Calculated values (PBEsol, GPAW) of the Poisson's ratio and formation energy are listed for 6 crystals that contain zinc.

```
crystal     structure  Poisson's ratio  formation energy (eV/atom)
MnZn3      Cu3Au type           0.2521                       -0.01
Sr3ZnO4         Pm-3m           0.2528                       -2.26
ZnSiN2            R3m           0.2867                       -0.58
ZrZn3      Cu3Au type           0.2942                       -0.27
ZnCdSn2O6          R3           0.3146                       -1.54
ZnCd3Te3S        Amm2           0.3421                       -0.39
```

ZnCd3Te3S has the highest Poisson's ratio in the table, 0.3421, and MnZn3 the lowest, 0.2521. Formation energy and Poisson's ratio appear unrelated in these data.